This file covers 17 crystals that contain tungsten. Their effective hole mass and minimum direct gap are results of calculations with rev-vdW-DF2 in CP2K, not measured values. The geometries used here were obtained from an earlier relaxation with PBE+D3(BJ). The mean atomic mass is determined by the formula and is therefore independent of the method used.

```
crystal     structure  mean atomic mass (u)  hole mass (mₑ)  minimum direct gap (eV)
Cu2WSe2S2        Fmm2                    76            0.68                      1.4
W3MoSe6S2        P3m1                    99            0.98                      1.2
WS2          P6_3/mmc                    83            0.63                      1.9
WSeS           P6_3mc                    98            0.71                      1.7
W2Mo2SeS7          Pm                    72            0.69                      1.4
WMoSe2S2        P-6m2                    84            0.75                      0.7
W2MoSe3S3          Cm                    89            0.75                      1.4
W3MoSe2S6          Cm                    83            0.70                      1.4
W4SeS7             Pm                    87            0.65                      1.4
WMoSe2S2           Pm                    84            0.78                      1.2
W3MoTe4Se4       Pmm2                   123            1.08                      0.9
WMoTe4             Cm                   132            1.30                      0.9
WMoTeSe3       Pmn2_1                   107            1.01                      0.9
W2MoSe2S4          Cm                    83            0.68                      1.4
W4Te3Se5           Cm                   126            0.93                      1.0
W2MoSeS5           Cm                    78            0.66                      1.5
W3MoS8           Pmm2                    75            0.65                      1.5
```

The effective hole mass and the minimum direct gap broadly move in opposite directions: where the effective hole mass is larger, the minimum direct gap is usually smaller. The tendency does not hold for WSeS and W4SeS7. Although the effective hole mass of WSeS is larger (0.71 mₑ compared with 0.65 mₑ), its minimum direct gap, 1.7 eV, is larger than that of W4SeS7, 1.4 eV. WMoTe4 shows the largest effective hole mass in the set, 1.30 mₑ, while WS2 shows the smallest, 0.63 mₑ.